### Results for films with (11-20) faces: surface energy, minimum direct gap and electron affinity

For 16 films with (11-20) faces, the surface energy, minimum direct gap and electron affinity were calculated with PBE using the unnamed code. The results are tabulated below.

```
crystal	crystal structure	film	surface energy (J/m²)	minimum direct gap (eV)	electron affinity (eV)
ZnCdTe2(11-20)	P3m1	4.5 Å	0.137	2.387	3.227
ZnCdTeSe(11-20)	R3m	19.7 Å	0.253	1.020	4.376
K2PtC2(11-20)	P-3m1	5.2 Å	0.266	1.022	0.683
MgZn2Te3(11-20)	P3m1	6.7 Å	0.270	1.962	3.488
MgZn3Se2S2(11-20)	P3m1	6.0 Å	0.353	2.406	3.554
AlInBiAs(11-20)	R3m	6.7 Å	0.420	0.418	4.405
CaClF(11-20)	P6_3/mmc	7.9 Å	0.427	5.303	1.750
Ga3SbAs2(11-20)	P3m1	8.4 Å	0.452	0.945	3.913
BaCaGa4P4(11-20)	P-3m1	3.9 Å	0.494	0.811	2.614
BaSrO2(11-20)	R-3m	7.6 Å	0.767	1.770	1.223
ZnSiN2(11-20)	P3m1	10.7 Å	0.864	0.949	4.086
MgGeN2(11-20)	P3m1	6.5 Å	1.058	1.043	4.026
ScInO3(11-20)	R3c	8.2 Å	1.236	1.978	4.568
AlGaIn2N4(11-20)	P3m1	6.7 Å	1.240	0.990	4.461
Y3In2N5(11-20)	R-3m	6.9 Å	1.730	0.519	3.078
BN(11-20)	wurtzite	6.4 Å	2.195	4.013	2.866
```

Across the entries, the electron affinity and the surface energy varied without a clear pattern between them. The mean surface energy was 1.417 J/m² for the 5 crystals that contain nitrogen and 0.461 J/m² for all other entries. With an almost equal electron affinity, at 4.376 eV and 4.461 eV, ZnCdTeSe(11-20) and AlGaIn2N4(11-20) still differed in the surface energy, at 0.253 J/m² and 1.240 J/m². BN(11-20) had the highest surface energy, at 2.195 J/m², and ZnCdTe2(11-20) the lowest, at 0.137 J/m².